### Computed values of surface energy and mean nearest-neighbour distance for films that contain niobium

The following values of surface energy and mean nearest-neighbour distance were computed for 12 films that contain niobium. All calculations were performed with CHGNet 0.3.0 in the chgnet package.

| crystal | crystal structure | film | surface energy (J/m²) | mean nearest-neighbour distance (Å) |
|---|---|---|---|---|
| NbGaO4(001) | C2/m | 18.9 Å | 0.4 | 1.9116 |
| Nb2AsP(010) | Imm2 | 5.1 Å | 1.6 | 2.5473 |
| NbO(110) | Pm-3m | 3.9 Å | 1.7 | 1.9752 |
| NbGe2(0001) | P6_222 | 6.8 Å | 0.7 | 2.7068 |
| TiNbO4(100) | Cmmm | 6.6 Å | 0.4 | 1.9204 |
| NbReSi(10-10) | P-62m | 17.7 Å | 1.3 | 2.5381 |
| NbN(10-10) | NiAs type | 12.8 Å | 0.7 | 2.1834 |
| TaNbO5(100) | Pmn2_1 | 7.7 Å | 0.5 | 1.8757 |
| Nb2O5(010) | Pmmn | 12.9 Å | 0.4 | 1.8889 |
| LiNbS2(11-20) | P6_3/mmc | 5.0 Å | 0.8 | 2.4268 |
| NbW2Mo(010) | Cmm2 | 6.7 Å | 2.1 | 2.7273 |
| NbAlRu2(110) | P4/mmm | 6.5 Å | 1.3 | 2.5977 |

Although the mean nearest-neighbour distance is almost equal for NbGe2(0001) (2.7068 Å) and NbW2Mo(010) (2.7273 Å), a clear difference in surface energy is found, 0.7 J/m² compared with 2.1 J/m². Crystals with a larger mean nearest-neighbour distance are generally found to have a higher surface energy as well, although the trend is not followed in every case.

The trend does not hold for NbGe2(0001) and NbO(110): although NbGe2(0001) has the larger mean nearest-neighbour distance of the two (2.7068 Å against 1.9752 Å), its surface energy of 0.7 J/m² is lower than the 1.7 J/m² of NbO(110). The 5 crystals that contain oxygen have a mean surface energy of 0.7 J/m², whereas the mean for the others is 1.2 J/m².